The table below gives the Poisson's ratio and elastic constant C33 of 11 crystals of space group P6/mmm. All values come from PET-OMat-S calculations carried out in UPET.

```
crystal    Poisson's ratio  C33 (GPa)
SrTiGa4             0.2641       64.3
BaTiGa4             0.2886       71.5
CaTiGa4             0.2798       78.1
LaTiGa4             0.2880       94.9
LaFe3Si2            0.2897      176.8
LiCu2               0.3990      186.5
LaRu3Sn2            0.3192      260.6
CaTiCo10            0.3974      271.3
LaYRh6Sn4           0.2862      276.3
ZrFe6Si6            0.2856      386.3
VCo6Ge6             0.2668      399.8
```

The Poisson's ratio spans a range from 0.2641 for SrTiGa4 to 0.3990 for LiCu2. Across the table, the elastic constant C33 and the Poisson's ratio vary without a recognizable pattern.